Listed below are 14 crystals of space group Cm that contain arsenic with their volume per atom, density and minimum direct gap, all calculated in VASP 6.6.1 with PBE.

| crystal | volume per atom (Å³) | density (g/cm³) | minimum direct gap (eV) |
|---|---|---|---|
| Ca2Mg4Bi3As | 28.87 | 5.1 | 0.45 |
| Al2In3As5 | 26.96 | 4.8 | 0.25 |
| Al3GaIn2As6 | 25.42 | 4.5 | 0.50 |
| Al3In2As4P | 25.18 | 4.2 | 0.85 |
| Al3In3As2P4 | 24.43 | 4.0 | 1.18 |
| Ga8As7P | 23.35 | 4.9 | 0.30 |
| Al5InAs3P3 | 23.02 | 3.4 | 1.35 |
| Al2Ga2InAs2P3 | 22.95 | 4.0 | 1.09 |
| Al6SbAsP4 | 22.69 | 2.9 | 0.78 |
| Al7InAs3P5 | 22.47 | 3.2 | 1.63 |
| Al4GaAsP4 | 21.38 | 2.9 | 1.77 |
| Al8AsP7 | 21.17 | 2.5 | 1.57 |
| AlB4SbAs4 | 16.57 | 4.9 | 0.82 |
| B4SbAsP2 | 13.87 | 4.5 | 1.03 |

Crystals with a higher density tend to have a smaller minimum direct gap, though not in every case. One exception is Al3In3As2P4. It has a higher density than Al6SbAsP4, 4.0 g/cm³ against 2.9 g/cm³, but a larger minimum direct gap, 1.18 eV against 0.78 eV. At 1.77 eV, the minimum direct gap of Al4GaAsP4 is the largest in the table. That of Al2In3As5, at 0.25 eV, is the smallest.